The following 9 point defects in crystals that contain copper were calculated with SevenNet-l3i5+D3(BJ) in SevenNet. The table gives their change in volume per atom, substitution energy and distance to the site's neighbours.

```
crystal	crystal structure	defect	change in volume (%)	substitution energy (eV)	mean distance to neighbours (Å)
Cu2O	Pn-3m	Zn-doped, cell of 24 atoms	-3.213	-1.065	1.90
ScAlCu2O4	P-3m1	F-doped, cell of 32 atoms	0.115	0.252	1.91
VCu3S4	I-42m	Mo-doped, cell of 32 atoms	0.539	0.783	2.23
Cu6Hg3As4S12	R3	P-doped, cell of 25 atoms	0.093	0.825	2.32
Cu3PS4	Pmn2_1	Se-doped, cell of 32 atoms	1.111	0.584	2.34
GaCuSe2	I-42d	Mo-doped, cell of 32 atoms	-0.121	2.270	2.39
CuInS2	P-4m2	As-doped, cell of 32 atoms	0.746	1.309	2.44
Cu2HgSiSe4	I-4	Bi-doped, cell of 32 atoms	3.257	0.906	2.74
CdCu2SiSe4	I-4	Bi-doped, cell of 32 atoms	1.583	1.158	2.81
```

In general, a larger distance to the site's neighbours goes with a higher substitution energy in this table. One exception is Bi-doped Cu2HgSiSe4 compared with Mo-doped GaCuSe2. Its distance to the site's neighbours of 2.74 Å exceeds the 2.39 Å of Mo-doped GaCuSe2, while its substitution energy of 0.906 eV is lower than the 2.270 eV of Mo-doped GaCuSe2. The largest and smallest values of substitution energy are found for Mo-doped GaCuSe2 (2.270 eV) and Zn-doped Cu2O (−1.065 eV) respectively.